# Mean nearest-neighbour distance, work function and net spin moment per atom for a set of films with (110) faces

We have now completed AM05 calculations in SIESTA 5.4.2 for 6 films with (110) faces, and the table below gives the resulting mean nearest-neighbour distance, work function and net spin moment per atom for each of them.

```
crystal,crystal structure,film,mean nearest-neighbour distance (Å),work function (eV),net moment per atom (μB)
FeNi(110),P4/mmm,8.7 Å,2.43,4.34,1.7
VNi2SiGe2(110),–,"8 Å, V at the surface",2.34,4.09,0.3
MnCoNiPd(110),Pmm2,6.5 Å,2.43,4.66,1.6
VFe(110),CsCl type,8.0 Å,2.37,4.18,0.0
FeNi2SiGe2(110),–,"8 Å, Fe at the surface",2.33,4.29,0.5
Fe(110),bcc,9.9 Å,2.40,4.65,2.3
```

The net spin moment per atom ranges from 0.0 μB for VFe(110) up to 2.3 μB for Fe(110). Looking across the table, the net spin moment per atom and the work function mostly move together, so that a larger net spin moment per atom usually comes with a larger work function. This tendency does not hold everywhere. FeNi(110) has a larger net spin moment per atom than MnCoNiPd(110) (1.7 μB against 1.6 μB), yet its work function of 4.34 eV is smaller than the 4.66 eV of MnCoNiPd(110).